**Crystals of space group Cm: calculated formation energy, mean nearest-neighbour distance and density**

Calculated values of the formation energy, mean nearest-neighbour distance and density for 12 crystals of space group Cm are summarized below. The calculations used PBEsol as implemented in VASP. Unlike the other columns, the mean atomic mass is fixed by the formula and was not calculated.

```
crystal       formation energy (eV/atom)  mean nearest-neighbour distance (Å)  mean atomic mass (u)  density (g/cm³)
Si3Sn4Pb                           0.202                                 2.63                 95.79             5.40
Si3Ge3Sn2                          0.068                                 2.43                 67.45             4.61
GeSiC2                             0.047                                 1.90                 31.18             4.67
TaNb2CoRu8                        −0.143                                 2.68                102.85            12.18
GaIn3P4                           −0.238                                 2.45                 67.26             4.66
B5P4N                             −0.390                                 1.81                 19.20             3.09
Zn3HgTe2Se2                       −0.396                                 2.55                101.23             6.31
Al3InAs3N                         −0.451                                 2.16                 54.32             4.49
MgZn2CdSe4                        −0.759                                 2.49                 72.92             4.89
Mg2ZnCdSe2S2                      −0.897                                 2.59                 56.06             4.90
Cs6ZnSnS6                         −1.072                                 2.78                 83.85             3.93
Zr7HfS4                           −1.149                                 2.61                 78.77             6.66
```

The values of the mean nearest-neighbour distance span a range between B5P4N, at 1.81 Å, and Cs6ZnSnS6, at 2.78 Å. Crystals with a higher mean atomic mass tend to have a larger mean nearest-neighbour distance as well, although the trend is not strict. An example that departs from the trend is Si3Ge3Sn2. Its mean atomic mass of 67.45 u lies above the 56.06 u of Mg2ZnCdSe2S2, yet its mean nearest-neighbour distance is smaller: 2.43 Å against 2.59 Å.